**Minimum direct gaps of selected crystals that contain germanium**

For 9 crystals that contain germanium, the minimum direct gaps given below were computed with Quantum ESPRESSO 7.5 at the AM05 level. The crystal structures were relaxed beforehand with PBEsol. The mean atomic mass listed in the table is derived from the composition rather than from the calculations.

```json
[
  {"crystal": "Ge4SnTe4Se (Cm)", "minimum direct gap (eV)": 0.3, "mean atomic mass (u)": 99.86},
  {"crystal": "GePb2O6 (C2)", "minimum direct gap (eV)": 0.4, "mean atomic mass (u)": 64.78},
  {"crystal": "Si3Ge5 (P3m1)", "minimum direct gap (eV)": 0.3, "mean atomic mass (u)": 55.93},
  {"crystal": "HfGeO4 (Pmn2_1)", "minimum direct gap (eV)": 2.1, "mean atomic mass (u)": 52.52},
  {"crystal": "Si5Ge3 (P-43m)", "minimum direct gap (eV)": 0.4, "mean atomic mass (u)": 44.79},
  {"crystal": "Si2Ge (I-4m2)", "minimum direct gap (eV)": 0.5, "mean atomic mass (u)": 42.93},
  {"crystal": "GeO2 (I-42d)", "minimum direct gap (eV)": 4.1, "mean atomic mass (u)": 34.88},
  {"crystal": "ZrTi2GeO8 (I-4m2)", "minimum direct gap (eV)": 1.8, "mean atomic mass (u)": 32.30},
  {"crystal": "TiGeO4 (Pmn2_1)", "minimum direct gap (eV)": 1.6, "mean atomic mass (u)": 30.75}
]
```

With some exceptions, the crystals with a higher mean atomic mass show a smaller minimum direct gap. A counterexample is given by HfGeO4 and Si2Ge. With a mean atomic mass of 52.52 u, HfGeO4 exceeds Si2Ge (42.93 u) in this respect, but its minimum direct gap, 2.1 eV, is larger than the 0.5 eV found for Si2Ge.

A comparable exception arises for GeO2 and TiGeO4. The higher mean atomic mass belongs to GeO2 (34.88 u, compared with 30.75 u for TiGeO4), but the minimum direct gap of GeO2, 4.1 eV, is larger than that of TiGeO4, 1.6 eV. Separating the 5 crystals that contain oxygen from the rest gives mean minimum direct gap values of 2.0 eV and 0.4 eV, respectively.